# Calculated values of effective hole mass, lattice parameter a and effective electron mass: crystals of space group Fm-3m that contain bromine

Listed here are 6 crystals of space group Fm-3m that contain bromine together with their effective hole mass, lattice parameter a and effective electron mass, as calculated in VASP 6.6.1 at the PBE level.

```
crystal     hole mass (mₑ)    a (Å)  electron mass (mₑ)
Tl3PBr6               0.07  11.3023               0.140
Cs2TlBiBr6            0.19  12.0952               0.252
Cs2AgSbBr6            0.38  11.3667               0.270
K2CuBiBr6             0.42  11.0473               0.282
Rb2ScAgBr6            0.69  11.0473               0.518
K2TeBr6               1.73  10.9568               0.421
```

Of the crystals listed, Cs2TlBiBr6 has the largest lattice parameter a (12.0952 Å) and K2TeBr6 the smallest (10.9568 Å). The effective hole mass and the lattice parameter a tend to move in opposite directions across the table. Compare Cs2TlBiBr6 and Tl3PBr6: the lattice parameter a is larger for Cs2TlBiBr6 (12.0952 Å as opposed to 11.3023 Å), yet the effective hole mass of Cs2TlBiBr6 is larger, at 0.19 mₑ against 0.07 mₑ.